# Maximum zone-centre phonon frequency without LO shift, band gap and minimum optical phonon frequency of crystals of space group I-4, calculated values

Calculations with r2SCAN in GPAW supply the maximum zone-centre phonon frequency without LO shift, band gap and minimum optical phonon frequency of the 8 crystals of space group I-4 shown below. The column of mean atomic mass is derived from the chemical formulae rather than from the calculations.

| crystal | mean atomic mass (u) | max. phonon at Γ, no LO shift (cm⁻¹) | band gap (eV) | min. optical phonon at Γ (cm⁻¹) |
|---|---|---|---|---|
| ZnCuAgGeS4 | 54.71 | 370 | 0.71 | 57.5 |
| AlGa4As5 | 68.05 | 353 | 1.34 | 94.3 |
| LiGaHg2Te4 | 123.53 | 333 | 0.89 | 26.0 |
| ZnAg2SiS4 | 54.68 | 494 | 2.09 | 37.5 |
| GaAuHg2Te4 | 147.28 | 198 | 0.00 | 18.6 |
| ZnAu2SiS4 | 76.96 | 477 | 1.00 | −37.1 |
| Al5AsP4 | 33.37 | 435 | 1.90 | 148.3 |
| ZnCuAgSnS4 | 60.47 | 334 | 0.35 | 53.9 |

Of the crystals in the table, ZnAg2SiS4 has the highest maximum zone-centre phonon frequency without LO shift, at 494 cm⁻¹, and GaAuHg2Te4 the lowest, at 198 cm⁻¹. A tendency is apparent: the band gap is mostly larger in those crystals where the maximum zone-centre phonon frequency without LO shift is higher. The tendency does not hold for ZnCuAgGeS4 and AlGa4As5. With a maximum zone-centre phonon frequency without LO shift of 370 cm⁻¹, ZnCuAgGeS4 lies above AlGa4As5 at 353 cm⁻¹, yet the band gap of ZnCuAgGeS4 is smaller, with 0.71 eV against 1.34 eV. Averaged over the 3 crystals that contain gallium, the maximum zone-centre phonon frequency without LO shift amounts to 295 cm⁻¹. For the others, the average is 422 cm⁻¹. The table lists phonon frequencies, with imaginary frequencies entered as negative numbers. Any such entry signifies that the structure is not stable as it stands.